Table of density and band gap for crystals of space group P4_2/mnm

The table below gives the density and band gap of 9 crystals of space group P4_2/mnm, as calculated with PBE in GPAW 26.7.0.

| crystal | density (g/cm³) | band gap (eV) |
|---|---|---|
| Ta2ZnO6 | 8.15 | 2.9 |
| ZnO | 5.23 | 0.7 |
| Ga3Fe | 6.78 | 0.4 |
| In3Ru | 8.06 | 0.2 |
| CdO | 6.06 | 0.0 |
| Ta | 16.09 | 0.0 |
| CrO2 | 4.81 | 0.0 |
| MoO2 | 6.11 | 0.0 |
| WO2 | 10.63 | 0.0 |

The density is highest for Ta (16.09 g/cm³) and lowest for CrO2 (4.81 g/cm³). No clear tendency is found when the density is compared with the band gap in this set.